### Volume per atom and density of crystals of space group I4/mmm

For 9 crystals of space group I4/mmm, the volume per atom and density given below were obtained from revPBE calculations performed with GPAW 26.7.0. Only the mean atomic mass is taken directly from the formula rather than from the calculations.

```json
[
  {"crystal": "Hf2Pd", "volume per atom (Å³)": 19.96, "density (g/cm³)": 12.9, "mean atomic mass (u)": 154},
  {"crystal": "TiW2", "volume per atom (Å³)": 16.32, "density (g/cm³)": 14.1, "mean atomic mass (u)": 139},
  {"crystal": "Co2NiSi6", "volume per atom (Å³)": 13.18, "density (g/cm³)": 4.8, "mean atomic mass (u)": 38},
  {"crystal": "Al2Mo", "volume per atom (Å³)": 15.66, "density (g/cm³)": 5.3, "mean atomic mass (u)": 50},
  {"crystal": "CoPt2Si6", "volume per atom (Å³)": 15.33, "density (g/cm³)": 7.4, "mean atomic mass (u)": 69},
  {"crystal": "LaCo2Si2", "volume per atom (Å³)": 16.47, "density (g/cm³)": 6.3, "mean atomic mass (u)": 63},
  {"crystal": "Sn", "volume per atom (Å³)": 28.49, "density (g/cm³)": 6.9, "mean atomic mass (u)": 119},
  {"crystal": "ZnCu2", "volume per atom (Å³)": 13.07, "density (g/cm³)": 8.2, "mean atomic mass (u)": 64},
  {"crystal": "NbW2", "volume per atom (Å³)": 16.83, "density (g/cm³)": 15.2, "mean atomic mass (u)": 154}
]
```

There is a tendency for the mean atomic mass to increase along with the density: crystals with a higher density mostly have a higher mean atomic mass. An exception is ZnCu2: its density (8.2 g/cm³) is higher than that of Sn (6.9 g/cm³), yet its mean atomic mass (64 u) is lower than that of Sn (119 u).

Each atom of Sn occupies more volume than in ZnCu2 (28.49 Å³ against 13.07 Å³). This is the whole reason why Sn is the less dense of the two despite its heavier atoms, since density is the mean atomic mass divided by the volume per atom. The 3 crystals that contain silicon have a mean density of 6.2 g/cm³, compared with 10.4 g/cm³ for the remainder. The highest density in the table is that of NbW2, at 15.2 g/cm³, whereas Co2NiSi6, at 4.8 g/cm³, has the lowest.